## Calculated values of elastic constant C13 and formation energy, crystals that contain antimony

Values of elastic constant C13 and formation energy were calculated for 10 crystals that contain antimony using LDA in SIESTA and are tabulated here.

| crystal | structure | C13 (GPa) | formation energy (eV/atom) |
|---|---|---|---|
| Na6BiSb | P-6m2 | 5 | -0.4577 |
| ScGaSb2 | P3m1 | 40 | -0.1948 |
| Ca2SbI | P3m1 | 22 | -1.4459 |
| Al2SbAs | R3m | 34 | -0.2969 |
| GaSbAs2 | P3m1 | 20 | 0.0555 |
| AlSbP2 | R3m | 16 | -0.0120 |
| InAlSb2 | P3m1 | 29 | -0.1132 |
| InSb2BrO4 | P4/mmm | 45 | -1.6272 |
| Na3Sb | P6_3/mmc | 5 | -0.4837 |
| SiPbSbAs | R3m | 9 | 0.1770 |

The data give no clear connection between elastic constant C13 and formation energy.